**Data brief: band gaps of crystals that contain gallium**

The table lists the band gaps of 13 crystals that contain gallium, calculated with PBE in SIESTA. The mean atomic masses were derived from the formulas alone.

| crystal | band gap (eV) | mean atomic mass (u) |
|---|---|---|
| Sc4AlGaN6 (Pmmn) | 0.6 | 30.05 |
| ScAlGaN3 (P3m1) | 1.4 | 30.61 |
| Sc4GaN5 (R-3m) | 0.4 | 31.96 |
| GaInO3 (R32) | 1.2 | 46.51 |
| GaInN2 (P3m1) | 0.2 | 53.14 |
| Al4Ga2InAs6P (Cm) | 1.0 | 60.19 |
| GaInP2 (Aem2) | 0.9 | 61.62 |
| Ca6GaAu (C2/m) | 0.0 | 63.40 |
| Ga4As3P (R3m) | 0.5 | 66.83 |
| Ga5SbAs2P2 (R3m) | 0.0 | 68.22 |
| AlGa4Sb3As2 (R3m) | 0.0 | 82.10 |
| ZrHf5AlGaN2 (Cm) | 0.0 | 110.84 |
| GaIn2AuSb4 (R3m) | 0.0 | 122.92 |

Where the mean atomic mass was higher, the band gap was usually smaller. GaInO3 and Sc4AlGaN6 went against this tendency. GaInO3 had the higher mean atomic mass (46.51 u against 30.05 u), yet its band gap (1.2 eV) was larger than that of Sc4AlGaN6 (0.6 eV). Sc4AlGaN6 and ScAlGaN3 had nearly the same mean atomic mass (30.05 u and 30.61 u) but clearly different band gaps (0.6 eV and 1.4 eV). The mean band gap was 0.0 eV for the 3 crystals that contain antimony and 0.6 eV for all other entries.